### Crystals that contain carbon: Poisson's ratio and formation energy

We ran MACE-MPA-0 calculations in MACE for 10 crystals that contain carbon, and the table gives their Poisson's ratio and formation energy.

\begin{tabular}{lrrr}
\hline
crystal & structure & Poisson's ratio & formation energy (eV/atom) \\
\hline
GeSnPb5C5 & Cm & 0.3027 & 1.1756 \\
TiTaMoC3 & P3m1 & 0.2507 & -0.5211 \\
Si3GeC2 & Imm2 & 0.3051 & 0.1254 \\
TaNb3C4 & R-3m & 0.2708 & -0.5724 \\
Cr4CN3 & Pm-3m & 0.2961 & -0.3299 \\
Zr2Ta3C5 & R-3m & 0.2398 & -0.7562 \\
TaSi2C3 & P3m1 & 0.3124 & -0.0450 \\
Ga4C3 & R-3m & 0.3126 & 0.5350 \\
ZrNbCN & P4/nmm & 0.2787 & -1.1675 \\
Hf2AlC & P6\_3/mmc & 0.2340 & -0.7438 \\
\hline
\end{tabular}

Crystals with a higher Poisson's ratio mostly have a higher formation energy as well. The tendency does not hold for TaSi2C3 and GeSnPb5C5. The Poisson's ratio of TaSi2C3 is higher, at 0.3124 against 0.3027, but its formation energy is lower: −0.0450 eV/atom against 1.1756 eV/atom. ZrNbCN and TiTaMoC3 also go against the tendency. The Poisson's ratio of ZrNbCN is higher, at 0.2787 compared with 0.2507 for TiTaMoC3, but its formation energy is lower, with −1.1675 eV/atom against −0.5211 eV/atom. No crystal here exceeds the Poisson's ratio of Ga4C3, which is 0.3126, and none falls below that of Hf2AlC, which is 0.2340.

Calculations of this kind do not show whether all of these crystals can be made, and some of them exist only on paper.